The mean nearest-neighbour distance, energy above the bulk, electron affinity and band gap in the following table were computed in VASP with r2SCAN+D3(BJ), for 6 single layers.

| crystal | mean nearest-neighbour distance (Å) | energy above the bulk (J/m²) | electron affinity (eV) | band gap (eV) |
|---|---|---|---|---|
| SbAsI6 | 2.8969 | 0.19 | 3.9 | 2.3 |
| CdBr2 | 2.7900 | 0.19 | 3.6 | 4.0 |
| ZrPbBr6 | 2.6873 | 0.15 | 4.2 | 3.1 |
| Zr2TiSe6 | 2.6189 | 0.36 | 5.4 | 0.4 |
| CdGeBr6 | 2.5336 | 0.19 | 5.4 | 1.9 |
| AgNO2 | 1.4692 | 0.61 | 5.2 | 1.3 |

On the whole, the band gap tends to be smaller where the energy above the bulk is higher. CdBr2 and ZrPbBr6 go against this. The energy above the bulk of CdBr2 is higher (0.19 J/m² against 0.15 J/m²), but its band gap is larger than that of ZrPbBr6 (4.0 eV against 3.1 eV). Of all the crystals here, AgNO2 has the highest energy above the bulk (0.61 J/m²), while ZrPbBr6 has the lowest (0.15 J/m²).